This table covers 9 crystals of space group Fm-3m that contain fluorine. The columns give lattice parameter a and density, calculated with MACE-MPA-0 using MACE 0.3.16. Unlike the other columns, the mean atomic mass follows from the formula and was not calculated.

```
crystal	a (Å)	mean atomic mass (u)	density (g/cm³)
Rb2NaFeF6	8.72	36.4	3.6
Cs2LiMoF6	8.92	48.3	4.5
K2VTlF6	9.21	44.8	3.8
KIn2MoF6	9.27	47.9	4.0
K2NaFeF6	8.51	27.1	2.9
Cs2NaFeF6	8.96	45.9	4.2
K2CrTlF6	9.14	44.9	3.9
K2MnAuF6	8.75	44.4	4.4
Cs2TlFeF6	9.39	64.0	5.1
```

The highest density belongs to Cs2TlFeF6. The lowest belongs to K2NaFeF6. Crystals with a higher density mostly have a higher mean atomic mass as well. One exception involves K2MnAuF6 and KIn2MoF6. Of the two, K2MnAuF6 has the higher density, 4.4 g/cm³ to 4.0 g/cm³. Its mean atomic mass, at 44.4 u, is lower than the 47.9 u of KIn2MoF6. KIn2MoF6 is less dense than K2MnAuF6, although its atoms are heavier. Its atoms take up more room, with 19.92 Å³ per atom against 16.73 Å³. Density is mean atomic mass over volume per atom, so the larger volume accounts for the difference. The mean density is 4.6 g/cm³ among the 3 crystals that contain caesium. It is 3.8 g/cm³ among the others.